The ionisation energy and band gap of films that contain tellurium

We calculated the ionisation energy and band gap of 13 films that contain tellurium. The method was PBEsol, and the program was VASP. The results fill the table below. The structures themselves were not relaxed here. That was done before, with PBE.

| crystal | crystal structure | film | ionisation energy (eV) | band gap (eV) |
|---|---|---|---|---|
| Bi2TeO2(101) | I4/mmm | 11.5 Å | 4.021 | 0.5 |
| Al2TeC(11-20) | R3m | 9.2 Å | 4.488 | 0.4 |
| TlMo3Te3(0001) | P6_3/m | 9.2 Å | 4.521 | 0.2 |
| GeTe(001) | Pnma | 4.3 Å | 4.628 | 0.6 |
| As2Te3(100) | C2/m | 7.0 Å | 4.867 | 0.5 |
| Li6TeO6(10-11) | R-3 | 15.0 Å | 4.927 | 2.7 |
| ZnCdHgTe3(010) | Cm | 6.9 Å | 5.207 | 1.2 |
| Zn4CdTe5(100) | I-4m2 | 8.9 Å | 5.243 | 1.5 |
| Ga4TeSe5(010) | – | 12 Å, Te at the surface | 5.250 | 1.1 |
| ZnTe(11-20) | wurtzite | 8.7 Å | 5.413 | 2.0 |
| Li2Ga2TeSe3(11-20) | – | 8 Å, Te at the surface | 5.678 | 1.2 |
| TeO2(010) | P2_12_12_1 | 10.2 Å | 5.841 | 2.8 |
| Rb2TeCl6(111) | Fm-3m | 18.3 Å | 6.232 | 2.7 |

Crystals with a larger band gap mostly have a higher ionisation energy as well. The rule is not strict, though. The tendency does not hold for Li6TeO6(10-11) and Li2Ga2TeSe3(11-20). With 2.7 eV against 1.2 eV, Li6TeO6(10-11) has the larger band gap, but with 4.927 eV against 5.678 eV, its ionisation energy is lower.